Calculated lattice parameter a, band gap, elastic constant C11 and Young's modulus for crystals of space group P312

Each row gives lattice parameter a, band gap, elastic constant C11 and Young's modulus for one of 8 crystals of space group P312. The numbers were calculated with r2SCAN, using the unnamed code.

| crystal | a (Å) | band gap (eV) | C11 (GPa) | Young's modulus (GPa) |
|---|---|---|---|---|
| SrMnSO6 | 4.76 | 1.9 | 293 | 169 |
| TaAl10W | 4.91 | 0.0 | 253 | 239 |
| Al10WMo | 4.87 | 0.0 | 264 | 257 |
| SrMnWO6 | 5.07 | 2.5 | 244 | 130 |
| NbAl10W | 4.91 | 0.0 | 244 | 231 |
| SrMnSeO6 | 4.90 | 1.7 | 264 | 152 |
| SrMnTeO6 | 5.08 | 2.3 | 245 | 138 |
| TiAl10W | 4.90 | 0.0 | 209 | 191 |

A larger band gap mostly goes with a lower Young's modulus here. The tendency does not hold for SrMnSO6 compared with SrMnSeO6. SrMnSO6 has the larger band gap, 1.9 eV against 1.7 eV. Its Young's modulus of 169 GPa is still higher than the 152 GPa of SrMnSeO6.

These results say nothing about whether each crystal can actually be made. Some are known only from calculations.